We look at 19 crystals that contain oxygen in this table. The effective electron mass and band gap were calculated with PBE+D3(BJ), using SIESTA 5.4.2. Before these calculations, the structures had been relaxed with PBEsol. The column for mean atomic mass needs no calculation. The formula gives it directly.

| crystal | structure | mean atomic mass (u) | electron mass (mₑ) | band gap (eV) |
|---|---|---|---|---|
| Li8SnO6 | R-3 | 18.01 | 0.594 | 4.02 |
| Al2O3 | C2/m | 20.39 | 0.384 | 4.58 |
| Mg3ZnSi4O12 | C2 | 22.13 | 0.440 | 4.27 |
| Ca2Mg2OF6 | Pmmn | 23.52 | 0.507 | 4.77 |
| MgZnSi2O6 | C2/c | 24.18 | 0.449 | 4.30 |
| MgZnSi2O6 | R3 | 24.18 | 0.367 | 4.70 |
| Na4GeO4 | P-1 | 25.40 | 0.399 | 2.96 |
| Al4SnO8 | C2/m | 27.28 | 0.410 | 3.48 |
| MgZnGe2O6 | R3 | 33.09 | 0.273 | 3.01 |
| Al2GaInO6 | Pm | 33.45 | 0.396 | 2.01 |
| Ga2O3 | C2/m | 37.49 | 0.230 | 2.20 |
| Na4PbO4 | P-1 | 40.35 | 0.384 | 1.46 |
| AlInCu2O4 | P-3m1 | 41.61 | 0.503 | 0.75 |
| ZnSnO3 | C2/m | 46.42 | 0.169 | 0.75 |
| ZnCdSn2O6 | R3 | 51.12 | 0.181 | 1.34 |
| KLaSn2O6 | P4/mmm | 51.14 | 0.194 | 1.31 |
| In2O3 | C2/m | 55.53 | 0.150 | 0.84 |
| CuAgO | Cmcm | 62.47 | 3.457 | 0.76 |
| La2S2O | P2_1/c | 71.59 | 1.232 | 2.27 |

Going down a group gives the series Al2O3 4.58 eV, Ga2O3 2.20 eV, In2O3 0.84 eV. The band gap falls from each member to the next. In most cases a higher mean atomic mass goes with a smaller band gap. Take La2S2O and AlInCu2O4. The mean atomic mass of La2S2O is higher, 71.59 u against 41.61 u. But its band gap is larger, 2.27 eV against 0.75 eV. The 5 crystals that contain magnesium have a mean band gap of 4.21 eV. For the others the mean is 2.05 eV.